Calculated maximum gap near the Fermi level, change in volume per atom and distance to the site's neighbours of point defects in crystals that contain germanium

For 17 point defects in crystals that contain germanium, the maximum gap near the Fermi level, change in volume per atom and distance to the site's neighbours were calculated with r2SCAN+D3(BJ)-ATM, using the unnamed code, and are collected in the table that follows.

| crystal | crystal structure | defect | max. gap near the Fermi level (eV) | change in volume (%) | mean distance to neighbours (Å) |
|---|---|---|---|---|---|
| GeBiTe3 | P-31m | P-doped, cell of 30 atoms | 0.6 | −3.28 | 2.3043 |
| In2Ge2O7 | C2/m | Si-doped, cell of 33 atoms | 3.0 | −1.62 | 1.6341 |
| Sc2Ge2O7 | C2/m | Si-doped, cell of 33 atoms | 5.1 | −1.54 | 1.6341 |
| GeC | P3m1 | N-doped, cell of 40 atoms | 1.4 | −0.01 | 2.0148 |
| Ge | diamond | Mo-doped, cell of 54 atoms | 0.4 | 0.38 | 2.4865 |
| Ga4GeSb2Se | I-42m | Bi-doped, cell of 40 atoms | 0.3 | 0.52 | 2.6751 |
| Li2CdGeSe4 | I-42m | In-doped, cell of 40 atoms | 1.7 | 0.88 | 2.6367 |
| Sc2GeTe2Se2 | Imm2 | In-doped, cell of 35 atoms | 0.2 | 1.32 | 2.9271 |
| Mg2GeO4 | spinel | Sn-doped, cell of 56 atoms | 3.9 | 1.54 | 1.9526 |
| ZnCu2GeS4 | Pmn2_1 | In-doped, cell of 32 atoms | 0.9 | 1.78 | 2.4435 |
| Si3GeO8 | Cmmm | F-doped, cell of 48 atoms | 4.0 | 1.81 | 1.9523 |
| Si5GeC4 | I-4 | Sn-doped, cell of 40 atoms | 1.2 | 2.29 | 2.1611 |
| Mg2Ge | antifluorite | Ca-doped, cell of 24 atoms | 0.6 | 2.66 | 2.8286 |
| MgCu2GeTe4 | I-42m | Cd-doped, cell of 32 atoms | 0.4 | 2.89 | 2.7971 |
| GeO2 | Pbcn | Nb-doped, cell of 24 atoms | 3.1 | 4.16 | 2.0141 |
| ZnGeO3 | R3c | P-doped, cell of 40 atoms | 1.2 | 4.37 | 2.1879 |
| GeSnO4 | Cmmm | Sb-doped, cell of 24 atoms | 1.2 | 5.10 | 2.0379 |

The maximum gap near the Fermi level ranges from 0.2 eV for In-doped Sc2GeTe2Se2 to 5.1 eV for Si-doped Sc2Ge2O7. The maximum gap near the Fermi level and the distance to the site's neighbours tend to move in opposite directions: where the maximum gap near the Fermi level is larger, the distance to the site's neighbours is mostly smaller. One exception is In-doped Li2CdGeSe4. Its maximum gap near the Fermi level of 1.7 eV exceeds the 0.6 eV of P-doped GeBiTe3, while its distance to the site's neighbours, at 2.6367 Å, is larger than that of P-doped GeBiTe3, at 2.3043 Å. Consider, too, Sn-doped Mg2GeO4 and Si-doped In2Ge2O7. Here Sn-doped Mg2GeO4 has the larger maximum gap near the Fermi level, 3.9 eV against 3.0 eV, while its distance to the site's neighbours of 1.9526 Å is larger than that of Si-doped In2Ge2O7 (1.6341 Å).